**Band gap and electron affinity for a set of films with (001) faces that contain oxygen**

We calculated the band gap and electron affinity of 14 films with (001) faces that contain oxygen with PW91, using GPAW. The results are collected in the table. All structures come from a preceding relaxation carried out with PBEsol.

| crystal | crystal structure | film | band gap (eV) | electron affinity (eV) |
|---|---|---|---|---|
| MgZr2O5(001) | Cmcm | 15.6 Å | 3.587 | 1.9 |
| Li2HIO(001) | Pnma | 13.0 Å | 3.839 | 2.0 |
| TeO2(001) | – | 9 Å, Te at the surface | 2.437 | 2.9 |
| Si2Te3O10(001) | – | 9 Å, Si at the surface | 3.337 | 3.1 |
| Te3Se2O10(001) | – | 9 Å, Se at the surface | 2.379 | 3.8 |
| ZrTiO4(001) | P2/c | 12.7 Å | 2.270 | 3.9 |
| TiO2(001) | – | 9 Å, O at the surface | 2.670 | 4.0 |
| MnWO4(001) | P2/c | 5.0 Å | 1.613 | 4.2 |
| ZnO(001) | rock salt | 6.4 Å | 0.804 | 4.3 |
| SiO2(001) | P4_32_12 | 4.6 Å | 1.829 | 4.5 |
| Ti2SeO3(001) | – | 9 Å, Se at the surface | 1.656 | 5.0 |
| Ti2SO3(001) | – | 9 Å, S at the surface | 1.997 | 5.2 |
| MnO2(001) | rutile | 5.7 Å | 0.167 | 5.6 |
| SnO2(001) | rutile | 8.0 Å | 0.621 | 5.9 |

The band gap ranges from 0.167 eV for MnO2(001) to 3.839 eV for Li2HIO(001). If one sorts the crystals by band gap, the electron affinity mostly moves the other way: a larger band gap tends to come with a smaller electron affinity. Compare Ti2SO3(001) with MnWO4(001). The band gap of Ti2SO3(001) is larger (1.997 eV against 1.613 eV), while its electron affinity is larger (5.2 eV against 4.2 eV), contrary to the tendency.